Longitudinal speed of sound, minimum direct gap and Young's modulus for a set of crystals that contain chlorine

The table below lists the calculated longitudinal speed of sound, minimum direct gap and Young's modulus of 11 crystals that contain chlorine. All values were obtained with r2SCAN in GPAW 26.7.0.

| crystal | structure | longitudinal speed of sound (km/s) | minimum direct gap (eV) | Young's modulus (GPa) |
|---|---|---|---|---|
| CsGeCl3 | cubic perovskite | 3.93 | 0.9 | 44.8 |
| CsSnCl3 | cubic perovskite | 3.47 | 1.0 | 29.5 |
| Cs2PtCl6 | Fm-3m | 2.37 | 2.3 | 18.8 |
| CsPbCl3 | cubic perovskite | 3.11 | 2.4 | 28.0 |
| Cs2NaInCl6 | Fm-3m | 3.46 | 3.8 | 34.3 |
| PbCl2 | fluorite | 3.32 | 4.4 | 34.8 |
| CaCl2 | fluorite | 5.08 | 5.4 | 39.7 |
| Cs2BrCl | Heusler | 2.65 | 5.6 | 23.6 |
| Cs2NaYCl6 | Fm-3m | 3.53 | 5.6 | 32.5 |
| SrCl2 | fluorite | 4.35 | 6.0 | 40.2 |
| Li4Br3Cl | Pm-3m | 4.22 | 6.1 | 49.2 |

At the upper end of the Young's modulus column stands Li4Br3Cl with 49.2 GPa. At the lower end stands Cs2PtCl6 with 18.8 GPa. There is a general tendency for the Young's modulus to be higher in crystals whose longitudinal speed of sound is higher. An exception is found in CsSnCl3 and PbCl2. The longitudinal speed of sound is 3.47 km/s for CsSnCl3 and 3.32 km/s for PbCl2, so CsSnCl3 has the higher longitudinal speed of sound, while its Young's modulus, 29.5 GPa, is lower than that of PbCl2, 34.8 GPa. For CsGeCl3 44.8 GPa, CsSnCl3 29.5 GPa, CsPbCl3 28.0 GPa, where a single element is exchanged for heavier members of its group, each step lowers the Young's modulus.